Change in volume per atom and density of states near the Fermi level results for aluminium-doped crystals

For 9 aluminium-doped crystals, the change in volume per atom and density of states near the Fermi level were calculated at the HSE06 level in the unnamed code. The results are tabulated below.

| crystal | crystal structure | defect | change in volume (%) | DOS within 0.4 eV of the Fermi level (states/eV per atom) |
|---|---|---|---|---|
| Mg2Pt | I4/mcm | Al-doped, cell of 24 atoms | -0.95 | 0.28 |
| Nb4Sn3 | I4/mmm | Al-doped, cell of 35 atoms | -0.78 | 0.42 |
| MoN | P6_3mc | Al-doped, cell of 32 atoms | -0.50 | 0.30 |
| Cu2GeSe3 | Imm2 | Al-doped, cell of 30 atoms | -0.42 | 0.16 |
| Ru | hcp | Al-doped, cell of 36 atoms | 0.23 | 0.63 |
| Hf5Ge3 | P6_3/mcm | Al-doped, cell of 32 atoms | 0.39 | 0.36 |
| Sc5Ge3 | P6_3/mcm | Al-doped, cell of 32 atoms | 0.79 | 0.42 |
| In2Pt | antifluorite | Al-doped, cell of 24 atoms | 1.40 | 0.33 |
| ZrB2 | P6/mmm | Al-doped, cell of 24 atoms | 4.64 | 0.09 |

The change in volume per atom did not follow the density of states near the Fermi level in any evident way. The highest density of states near the Fermi level in the table belonged to Al-doped Ru, at 0.63 states/eV per atom, and the lowest to Al-doped ZrB2, at 0.09 states/eV per atom.